Crystals of space group Cmmm: product of resistivity and mean free path, density of states near the Fermi level and Drude plasma energy

The product of resistivity and mean free path, density of states near the Fermi level and Drude plasma energy of 6 crystals of space group Cmmm were calculated with PBE in VASP 6.6.1 and are gathered in the table that follows.

\begin{tabular}{lrrr}
\hline
crystal & resistivity × mean free path (×10⁻¹⁶ Ω m²) & DOS within 0.2 eV of the Fermi level (states/eV per atom) & Drude plasma energy (eV) \\
\hline
CoNiPt2 & 5.99 & 1.29 & 6.36 \\
Co2PdPt & 6.82 & 1.19 & 6.23 \\
Al3Ag & 7.06 & 0.36 & 9.63 \\
CoCu2Pt & 7.57 & 1.12 & 5.59 \\
Fe2NiPt & 8.25 & 0.64 & 5.89 \\
Cr2AlB2 & 12.72 & 0.51 & 3.48 \\
\hline
\end{tabular}

As a rule, though with exceptions, a crystal whose density of states near the Fermi level is higher has a smaller product of resistivity and mean free path. Compare Fe2NiPt with Al3Ag. The former has the higher density of states near the Fermi level, 0.64 states/eV per atom against 0.36 states/eV per atom, but its product of resistivity and mean free path is larger, 8.25 ×10⁻¹⁶ Ω m² against 7.06 ×10⁻¹⁶ Ω m². The highest density of states near the Fermi level in the set belongs to CoNiPt2 (1.29 states/eV per atom), and the lowest belongs to Al3Ag (0.36 states/eV per atom).